## Density of states near the Fermi level, mean nearest-neighbour distance and work function calculated for films with (11-20) faces

The table below lists the density of states near the Fermi level, mean nearest-neighbour distance and work function of 13 films with (11-20) faces. All values were calculated with PBEsol in the unnamed plane-wave code.

```
crystal,crystal structure,film,DOS within 0.2 eV of the Fermi level (states/eV per atom),mean nearest-neighbour distance (Å),work function (eV)
AlGaPN(11-20),R3m,5.1 Å,0.34,1.9161,4.567
ZrV2CN2(11-20),P3m1,7.6 Å,0.52,1.9583,3.472
Zr2TaSiC4(11-20),P3m1,8.5 Å,0.30,1.9995,3.310
TiTaC(11-20),–,"9 Å, Ta at the surface",0.77,2.0788,3.460
TaNbN2(11-20),P-6m2,8.9 Å,0.37,2.1016,4.061
TiAlMoC(11-20),P-3m1,4.5 Å,0.77,2.1963,3.869
Ta2CS(11-20),R-3m,4.9 Å,0.53,2.2228,3.986
MgSc2N(11-20),P6_3/mmc,4.8 Å,1.24,2.3229,3.169
Fe3Ge2(11-20),P-6m2,5.9 Å,0.99,2.3571,4.786
Ge2As3P5(11-20),–,"9 Å, Ge at the surface",0.54,2.3881,4.807
TaWMoP3(11-20),P3m1,9.7 Å,0.67,2.4192,4.471
CoCu2Ag(11-20),P-6m2,5.2 Å,0.77,2.4208,4.432
CoW(11-20),WC type,6.7 Å,1.46,2.4663,4.263
```

The mean nearest-neighbour distance ranges from 1.9161 Å for AlGaPN(11-20) to 2.4663 Å for CoW(11-20). In most cases, a higher density of states near the Fermi level goes together with a larger mean nearest-neighbour distance. One exception: TiTaC(11-20) has a higher density of states near the Fermi level than Ta2CS(11-20) (0.77 states/eV per atom against 0.53 states/eV per atom), while the mean nearest-neighbour distance of TiTaC(11-20) is smaller (2.0788 Å against 2.2228 Å).